Volume per atom and density computed for crystals of space group P4/nmm

This file covers 18 crystals of space group P4/nmm. Their volume per atom and density are results of calculations with MACE-MPA-0 in MACE 0.3.16, not measured values. The mean atomic mass is not a calculated result. It follows directly from the chemical formula.

| crystal | mean atomic mass (u) | volume per atom (Å³) | density (g/cm³) |
|---|---|---|---|
| NaMgAs | 40.74 | 23.26 | 2.909 |
| NaMgSb | 56.35 | 27.70 | 3.378 |
| Li2TiGeO5 | 23.82 | 11.29 | 3.504 |
| CsMnP | 72.94 | 30.61 | 3.957 |
| KYTiO4 | 34.27 | 13.89 | 4.096 |
| NaCuSe | 55.17 | 19.30 | 4.747 |
| LiZnSb | 64.69 | 20.96 | 5.126 |
| LiAg | 57.41 | 18.18 | 5.244 |
| LaIO | 93.94 | 27.85 | 5.600 |
| CoNiGe4 | 68.02 | 15.57 | 7.256 |
| HfSiTe | 111.39 | 21.92 | 8.440 |
| LaPd2Sb2 | 119.05 | 23.27 | 8.497 |
| TmCuAs2 | 95.58 | 18.46 | 8.596 |
| SrPt2As2 | 125.52 | 20.48 | 10.178 |
| FeRu | 78.46 | 12.76 | 10.207 |
| Cu2AuPdSn2 | 111.32 | 18.05 | 10.243 |
| CeIr2P2 | 117.30 | 16.71 | 11.659 |
| TaMo | 138.45 | 16.90 | 13.604 |

TaMo shows the highest density in the set, 13.604 g/cm³, while NaMgAs shows the lowest, 2.909 g/cm³. In general, a higher density is accompanied by a higher mean atomic mass, with some exceptions. The tendency does not hold for FeRu and HfSiTe. Although the density of FeRu is higher (10.207 g/cm³ compared with 8.440 g/cm³), its mean atomic mass, 78.46 u, is lower than that of HfSiTe, 111.39 u. The atoms of HfSiTe take up more room than those of FeRu (21.92 Å³ against 12.76 Å³ per atom). This is the reason HfSiTe is the less dense of the two, even though its atoms are heavier.